# Minimum optical phonon frequency, elastic constant C12, formation energy and elastic constant C11 for a set of crystals of space group F-43m

For 21 crystals of space group F-43m, minimum optical phonon frequency, elastic constant C12, formation energy and elastic constant C11 were calculated with MACE-MPA-0 using MACE 0.3.16. The results are given below.

| crystal | min. optical phonon at Γ (cm⁻¹) | C12 (GPa) | formation energy (eV/atom) | C11 (GPa) |
|---|---|---|---|---|
| ZrSiO4 | 48.2 | 92.6 | -3.062 | 113 |
| Mg4TiSiO8 | 174.3 | 108.2 | -2.949 | 266 |
| MgIn4CdO8 | 77.1 | 101.9 | -1.807 | 171 |
| LiLu4AlTe8 | 30.2 | 25.1 | -1.151 | 46 |
| LiAlIr4O8 | 101.3 | 116.2 | -1.113 | 181 |
| LiCr4AlS8 | 112.7 | 67.1 | -0.859 | 114 |
| LuZnAlPd | 77.5 | 95.0 | -0.634 | 120 |
| YZnAlPd | 76.7 | 79.1 | -0.615 | 118 |
| TaAlCuPt | 88.5 | 210.2 | -0.447 | 198 |
| CaLiPb2 | 60.3 | 38.9 | -0.246 | 27 |
| CsKMnH6 | -168.4 | 20.2 | -0.162 | 37 |
| TaNbRuW | 132.8 | 244.8 | -0.132 | 492 |
| AlCoCuRu | 153.3 | 156.3 | -0.118 | 222 |
| AlCu2Ag | 118.4 | 115.2 | -0.055 | 112 |
| Ni2CuSn | 126.0 | 154.0 | -0.048 | 127 |
| AgPtRhBi | 80.4 | 126.8 | 0.030 | 120 |
| Ni2AuSn | 99.3 | 151.9 | 0.042 | 107 |
| NbNiWMo | 117.6 | 223.5 | 0.088 | 252 |
| Fe2PtPb | 98.5 | 151.8 | 0.289 | 129 |
| Zn4GaRe | -59.8 | 113.4 | 0.290 | 198 |
| MnCoCuPb | 113.5 | 117.7 | 0.311 | 131 |

Where the elastic constant C12 is higher, the minimum optical phonon frequency is usually higher too. Compared with Mg4TiSiO8, TaAlCuPt has a higher elastic constant C12 (210.2 GPa against 108.2 GPa) but a lower minimum optical phonon frequency (88.5 cm⁻¹ against 174.3 cm⁻¹), contrary to the tendency. Phonon frequencies below zero in this table are imaginary frequencies. They show that the structure is unstable in this form.